This file covers 18 crystals that contain nickel. Their Poisson's ratio, minimum optical phonon frequency, Young's modulus and Debye temperature are results of calculations with PET-OMat-S in UPET, not measured values.

| crystal | structure | Poisson's ratio | min. optical phonon at Γ (cm⁻¹) | Young's modulus (GPa) | elastic Debye temperature (K) |
|---|---|---|---|---|---|
| Ni2RuSi6 | I4/mmm | 0.392 | 95.39 | 100.38 | 371.2 |
| Ni2CuAu3Sn2 | Amm2 | 0.375 | 43.04 | 71.02 | 189.5 |
| NiPd2Pt | Pmm2 | 0.365 | 82.15 | 149.66 | 278.2 |
| Ni3Au | Pmmm | 0.358 | 108.58 | 152.12 | 307.4 |
| Co3Ni3Pd4 | Cm | 0.353 | 81.00 | 153.13 | 338.7 |
| Ni3Pd2 | C2/m | 0.348 | 104.40 | 165.57 | 352.5 |
| Fe5Ni3 | C2 | 0.348 | 81.76 | 144.23 | 377.5 |
| Fe3Ni2 | Fmmm | 0.336 | 91.82 | 161.28 | 399.8 |
| SrNi2O6 | P-31m | 0.335 | 122.67 | 91.60 | 400.4 |
| NiMoSi2 | P2_1 | 0.325 | 122.89 | 190.56 | 464.7 |
| Ni3Pd | P4/mmm | 0.324 | 121.41 | 202.08 | 407.1 |
| AlCoNiPt | Pmmm | 0.319 | 119.83 | 194.61 | 368.0 |
| Ni6Pd | Immm | 0.316 | 85.54 | 215.28 | 434.1 |
| HfNiRuSi2 | I-4m2 | 0.310 | 102.11 | 212.82 | 409.5 |
| NiRuGe2 | Pmc2_1 | 0.297 | 97.92 | 191.62 | 395.7 |
| MnCoNi4Pt2 | Pmm2 | 0.289 | 95.49 | 227.68 | 383.7 |
| MnCo2Ni4Pd | P-4m2 | 0.280 | 132.20 | 206.30 | 433.8 |
| TmNiAs | half-Heusler | 0.256 | 172.50 | 160.23 | 331.4 |

The Young's modulus ranges from 71.02 GPa for Ni2CuAu3Sn2 to 227.68 GPa for MnCoNi4Pt2. The Poisson's ratio and the Young's modulus broadly move in opposite directions: where the Poisson's ratio is higher, the Young's modulus is usually lower. The tendency does not hold for Ni3Pd and TmNiAs. Although the Poisson's ratio of Ni3Pd is higher (0.324 compared with 0.256), its Young's modulus, 202.08 GPa, is higher than that of TmNiAs, 160.23 GPa.